**Computed change in volume per atom and distance to the site's neighbours in a set of point defects in crystals that contain phosphorus**

Listed here are 15 point defects in crystals that contain phosphorus together with their change in volume per atom and distance to the site's neighbours. The values were computed with r2SCAN in GPAW.

```
crystal    crystal structure                      defect  change in volume (%)  mean distance to neighbours (Å)
CoP3                    Im-3                      25% Zn                   5.7                             2.43
Al4As3P                 Pmm2                    12.5% Pb                   4.8                             2.76
Ir2P            antifluorite  Te-doped, cell of 24 atoms                   3.4                             2.54
NbP                   I4_1md                      25% Se                   2.6                             2.60
TaNb2P3                 Fdd2                      25% Zr                   1.5                             2.60
AlIn2SbP2              I-4m2  Pb-doped, cell of 30 atoms                   1.5                             2.81
TaW2MoP4                Pmm2                      25% Nb                   1.2                             2.51
BP               zinc blende  As-doped, cell of 32 atoms                   1.0                             2.04
Al2BP3                  P3m1                    8.33% Se                   0.8                             2.46
AlAgAs2P2                 C2  Se-doped, cell of 24 atoms                   0.3                             2.69
In8P3N5                 P3m1                     11.1% S                   0.1                             2.56
AlIn2P3                 P3m1  Hf-doped, cell of 24 atoms                   0.0                             2.50
In4As3P                   Cm                    8.33% Si                  -0.2                             2.57
LiFeP                 P4/nmm                      25% Cu                  -4.2                             2.69
TaWMoP3                 Amm2                     16.7% C                  -4.3                             2.37
```

Of all entries, CoP3 with 25% Zn has the largest change in volume per atom (5.7 %) and TaWMoP3 with 16.7% C the smallest (-4.3 %). In this table the distance to the site's neighbours and the change in volume per atom show no clear relation.